**Crystals of two elements compared by densities of states near the Fermi level**

The table lists the densities of states near the Fermi level of 10 crystals of two elements, calculated with WC in Elk 10.4.9. The geometries come from a prior relaxation with r2SCAN. Unlike the other values, the mean atomic mass comes directly from the formula.

| crystal | mean atomic mass (u) | DOS within 0.2 eV of the Fermi level (states/eV per atom) |
|---|---|---|
| LaB6 (Pm-3m) | 29 | 0.13 |
| Ti3Al (Cu3Au type) | 43 | 1.01 |
| Ti3Ga (Cu3Au type) | 53 | 0.98 |
| NbSi (Cmmm) | 60 | 0.52 |
| MgSe2 (R-3m) | 61 | 0.12 |
| Ti3In (Cu3Au type) | 65 | 1.09 |
| Ti3Sn (Cu3Au type) | 66 | 1.50 |
| Nb3Sb (Pm-3n) | 100 | 0.59 |
| ZrHf (WC type) | 135 | 0.98 |
| TaRh (P4/mmm) | 142 | 0.76 |

Across these crystals, the mean atomic mass varies without a clear dependence on the density of states near the Fermi level. Crystals that contain titanium, 4 in number, average 1.15 states/eV per atom in density of states near the Fermi level, compared with 0.52 states/eV per atom for the rest. No steady trend in density of states near the Fermi level appears down the group: Ti3Al 1.01 states/eV per atom, Ti3Ga 0.98 states/eV per atom, Ti3In 1.09 states/eV per atom. Ti3Sn and MgSe2 mark the two ends of the range in density of states near the Fermi level, with 1.50 states/eV per atom and 0.12 states/eV per atom.